The table lists the shortest interatomic distance, band gap and c/a ratio of 6 crystals that contain oxygen, as calculated with PBEsol in the unnamed plane-wave code.

```
crystal,shortest distance (Å),band gap (eV),c/a
SiO2 (rutile),1.77,5.35,0.64
LiTaO3 (R3c),1.92,3.80,2.68
Sr3Zr2O7 (I4/mmm),2.06,3.18,5.05
SnO (P4/nmm),2.21,0.00,1.21
Sr4P2O (I4/mmm),2.38,1.10,3.32
LaZnSbO (P4/nmm),2.39,0.00,2.25
```

On the whole, a larger band gap goes together with a smaller shortest interatomic distance in this table. One exception concerns Sr4P2O and SnO. The band gap is larger for Sr4P2O (1.10 eV) than for SnO (0.00 eV), while the shortest interatomic distance of Sr4P2O, at 2.38 Å, is larger than that of SnO, at 2.21 Å.

It should be noted that PBEsol tends to give band gaps smaller than those measured.